# The calculated mean nearest-neighbour distance, density and formation energy of a set of crystals of space group P2_1/m

Using PET-MAD-S 1.6+D3(BJ) in UPET, we calculated the mean nearest-neighbour distance, density and formation energy of 12 crystals of space group P2_1/m, and the results are collected in the table below. The mean atomic mass is given by the formula of each crystal, not by the calculations.

```
crystal    mean nearest-neighbour distance (Å)  density (g/cm³)  mean atomic mass (u)  formation energy (eV/atom)
MgHgI4                                   2.760            5.057                 122.1                       -1.00
SnH9C3Cl                                 1.259            2.004                  14.2                       -0.23
Ge2SnN4                                  1.859            5.568                  45.7                       -0.07
ZrSi2N4                                  1.776            3.908                  29.1                       -1.35
AlB3P2N2                                 1.710            2.362                  18.7                       -0.36
HfSiGeN4                                 1.806            6.231                  47.9                       -1.04
HfSi2N4                                  1.772            5.673                  41.5                       -1.39
InB3P2N2                                 1.718            3.523                  29.7                       -0.06
In2SeS                                   2.602            5.641                  85.2                       -0.69
Mo2TeSe2S                                2.491            6.577                  84.9                       -0.71
Sc2InN3                                  2.233            5.885                  41.1                       -1.54
MgCdI4                                   2.753            4.441                 107.4                       -1.17
```

MgHgI4 has the largest mean nearest-neighbour distance in the table, 2.760 Å, and SnH9C3Cl the smallest mean nearest-neighbour distance, 1.259 Å. On the whole, crystals with a larger mean nearest-neighbour distance also have a higher mean atomic mass, though the rule is not strict. The comparison of Sc2InN3 with HfSiGeN4 goes against the trend. With 2.233 Å to 1.806 Å, Sc2InN3 has the larger mean nearest-neighbour distance, but with 41.1 u to 47.9 u, its mean atomic mass is the lower of the two.